# On the volume per atom and minimum direct gap of crystals of two elements

The following table lists 10 crystals of two elements together with their volume per atom and minimum direct gap, values that were obtained from TPSS calculations carried out in VASP. Unlike the other columns, the mean atomic mass is not calculated but simply follows from the formula of each crystal.

```
crystal	structure	volume per atom (Å³)	mean atomic mass (u)	minimum direct gap (eV)
BaTe	rock salt	43.96	132.47	2.080
CdTe	wurtzite	36.14	120.00	0.855
PtS	P4_2/mmc	18.93	113.57	0.498
Ta2O5	C2/m	18.64	63.13	3.427
SnO2	rutile	12.37	50.24	0.973
Cu2O	Pn-3m	13.13	47.70	0.518
Zr3N4	Fd-3m	13.72	47.10	0.826
SiC	wurtzite	10.39	20.05	4.003
SiO2	P6_222	13.98	20.03	6.143
CO2	Fd-3m	10.67	14.67	3.970
```

- Within this set, BaTe has the largest volume per atom, at 43.96 Å³, whereas SiC has the smallest volume per atom, at 10.39 Å³.
- The mean atomic mass and the volume per atom broadly move together in this set, so that crystals with a higher mean atomic mass mostly show a larger volume per atom as well.
- SnO2 runs against this tendency: its mean atomic mass of 50.24 u is higher than that of SiO2 (20.03 u), yet its volume per atom, 12.37 Å³, is smaller than the 13.98 Å³ found for SiO2.